Here I collect 11 crystals of space group Cmcm that contain tin together with their volume per atom and formation energy. All values come from my own PBE calculations in VASP.

```json
[
  {"crystal": "NdTmMn5Sn", "volume per atom (Å³)": 18.68, "formation energy (eV/atom)": 0.07},
  {"crystal": "CoCu2Sn", "volume per atom (Å³)": 13.80, "formation energy (eV/atom)": 0.07},
  {"crystal": "TbFe6Sn6", "volume per atom (Å³)": 17.55, "formation energy (eV/atom)": -0.11},
  {"crystal": "DyFeSn2", "volume per atom (Å³)": 22.12, "formation energy (eV/atom)": -0.26},
  {"crystal": "Ga3Ni5Sn2", "volume per atom (Å³)": 14.55, "formation energy (eV/atom)": -0.32},
  {"crystal": "PrIn3NiSn", "volume per atom (Å³)": 23.42, "formation energy (eV/atom)": -0.37},
  {"crystal": "Sn2PbSeS2", "volume per atom (Å³)": 26.56, "formation energy (eV/atom)": -0.46},
  {"crystal": "Tm2NiSn4", "volume per atom (Å³)": 23.29, "formation energy (eV/atom)": -0.51},
  {"crystal": "BaSn", "volume per atom (Å³)": 40.55, "formation energy (eV/atom)": -0.70},
  {"crystal": "SrSnO3", "volume per atom (Å³)": 13.76, "formation energy (eV/atom)": -2.17},
  {"crystal": "Cd2SnF6", "volume per atom (Å³)": 14.76, "formation energy (eV/atom)": -2.19}
]
```

If there is a connection between formation energy and volume per atom in these crystals, the table does not show it clearly. I find the largest volume per atom for BaSn, at 40.55 Å³, and the smallest for SrSnO3, at 13.76 Å³. With PBE, volumes tend to come out slightly larger than measured ones, which makes the densities slightly too low.